Calculated density and volume per atom of crystals of space group P4/mmm

Calculated values (PBEsol, Quantum ESPRESSO) of the density and volume per atom are listed for 10 crystals of space group P4/mmm. Mean atomic mass: taken from the formula, not from the calculations.

```
crystal     mean atomic mass (u)  density (g/cm³)  volume per atom (Å³)
AlBN2                         16             3.91                  6.98
ZrTi3N4                       36             6.02                 10.03
MnFe                          55             9.12                 10.09
CoNi                          59             9.39                 10.40
CoPdSi2                       55             7.62                 12.07
Li2HCl                        13             1.57                 13.35
TiPdSi2                       53             6.32                 13.83
PtW2Si5                       88            10.44                 13.98
PtGe3TeSe3                    97             7.72                 20.90
Sc2BiSb                      105             6.90                 25.31
```

In most cases, the crystal with the larger volume per atom also has the higher mean atomic mass. Counterexample: Li2HCl and MnFe. Volume per atom: 13.35 Å³ and 10.09 Å³. Mean atomic mass: 13 u and 55 u. So Li2HCl has the larger volume per atom and yet the lower mean atomic mass. Sc2BiSb has the largest volume per atom in the table, 25.31 Å³, and AlBN2 the smallest, 6.98 Å³.